## Overview of band gap, electron affinity and ionisation energy in films with (11-20) faces

For this table we calculated the band gap, electron affinity and ionisation energy of 7 films with (11-20) faces, using LDA as implemented in SIESTA. The geometries going into these calculations come from a prior relaxation with PBE.

| crystal | crystal structure | film | band gap (eV) | electron affinity (eV) | ionisation energy (eV) |
|---|---|---|---|---|---|
| BePdF6(11-20) | R-3 | 4.8 Å | 0.515 | 9.03 | 9.544 |
| ZnSnO3(11-20) | R3c | 5.4 Å | 1.097 | 5.77 | 6.863 |
| InGaZnO4(11-20) | R3m | 8.4 Å | 1.339 | 5.13 | 6.469 |
| Zn3Se2S(11-20) | P3m1 | 8.0 Å | 2.130 | 4.02 | 6.145 |
| MgCdTe2(11-20) | P3m1 | 7.0 Å | 2.171 | 3.58 | 5.750 |
| ZnTe(11-20) | wurtzite | 4.3 Å | 2.963 | 2.90 | 5.868 |
| KCaCO3F(11-20) | P-6m2 | 7.7 Å | 3.981 | 1.81 | 5.794 |

If you sort by ionisation energy, BePdF6(11-20) comes out on top with 9.544 eV, while MgCdTe2(11-20) sits at the bottom with 5.750 eV. Crystals with a higher ionisation energy tend to have a smaller band gap, though not in every case.

One exception is ZnTe(11-20). Its ionisation energy is higher than that of MgCdTe2(11-20) (5.868 eV against 5.750 eV), yet its band gap is larger (2.963 eV against 2.171 eV). Similar ionisation energy does not guarantee similar band gap: MgCdTe2(11-20) has 5.750 eV and 2.171 eV, while KCaCO3F(11-20) has 5.794 eV and 3.981 eV.